# Calculated Young's modulus and mean nearest-neighbour distance of crystals that contain silver

Listed below are the Young's modulus and mean nearest-neighbour distance of 21 crystals that contain silver, as calculated with PET-OMat-S in UPET.

```
crystal         structure  Young's modulus (GPa)  mean nearest-neighbour distance (Å)
In5Ni2Ag2Bi          P3m1                  40.52                                2.796
SrAg2As2           P4/nmm                  48.24                                2.792
TlAgTeS                P1                  34.29                                2.627
VAgTe2               R-3m                  23.30                                2.850
AlIn3Ag4Te8            C2                  36.05                                2.771
CoAgAu2              C2/m                  70.91                                2.732
Ti6AgAu             Fm-3m                  73.38                                2.884
Al3InAg4Te8            C2                  40.92                                2.707
Na7Ag2P3             C2/m                  18.54                                2.596
Fe3Ag4Pd3Pt2         P2/m                 131.02                                2.718
ZrNbAg2              Amm2                  97.50                                2.760
Cu4AgRh                Cm                 106.05                                2.577
TiAgGe              P-62m                 109.94                                2.637
Y4Mg2Ni2CuAg         Amm2                  60.21                                2.791
Al3InAg4Se8            C2                  42.49                                2.497
Ni2Cu3AgSn2          Pmm2                  85.42                                2.673
Cd2Cu3AgI8             C2                  19.44                                2.683
Cu2Ag         cubic Laves                 105.78                                2.597
Ag2SnPbS4            C2/m                  46.83                                2.716
Zr2Ti2CuAg           P4mm                  92.08                                2.813
Al2Cu3Ag3            Pmm2                  77.95                                2.677
```

A clear correlation between mean nearest-neighbour distance and Young's modulus is not found in the present data. The Young's modulus of AlIn3Ag4Te8 is 36.05 GPa, that of ZrNbAg2 is 97.50 GPa, although their mean nearest-neighbour distances are close, at 2.771 Å and 2.760 Å. Values of the mean nearest-neighbour distance range from 2.497 Å for Al3InAg4Se8 to 2.884 Å for Ti6AgAu.